The values of maximum atomic spin moments below were calculated, not measured. They cover 15 crystals that contain titanium and were obtained with optB88-vdW in VASP 6.6.1. The geometries used here were relaxed with PBE first. Unlike the other columns, the mean atomic mass follows from the formula and was not calculated.

| crystal | structure | mean atomic mass (u) | max. spin moment of an atom (μB) |
|---|---|---|---|
| Ca3TiAs2C | P-6m2 | 47 | 0.698 |
| TiNiO3 | R3c | 31 | 1.509 |
| Cs2MgTiBr6 | P-3m1 | 82 | 1.639 |
| TiFe6Ge6 | P6/mmm | 63 | 1.565 |
| SrHfTi2O6 | R32 | 46 | 0.651 |
| Sr2TiRuO6 | P4/mmm | 42 | 0.451 |
| TiAl2BiO6 | R3 | 41 | 0.828 |
| CsTiBr3 | P6_3/mmc | 84 | 1.205 |
| Ti2MnNiO6 | R3 | 31 | 4.301 |
| KTi2FeO6 | P4/mmm | 29 | 3.778 |
| TiMnO3 | R3c | 30 | 4.347 |
| CaTi4O8 | R-3m | 28 | 0.454 |
| Sc2TiBiO6 | R3 | 44 | 0.314 |
| TiRu2BiO6 | R3 | 55 | 0.503 |
| TiFeO3 | R-3 | 30 | 3.551 |

The maximum atomic spin moment and the mean atomic mass show no clear relation in this table.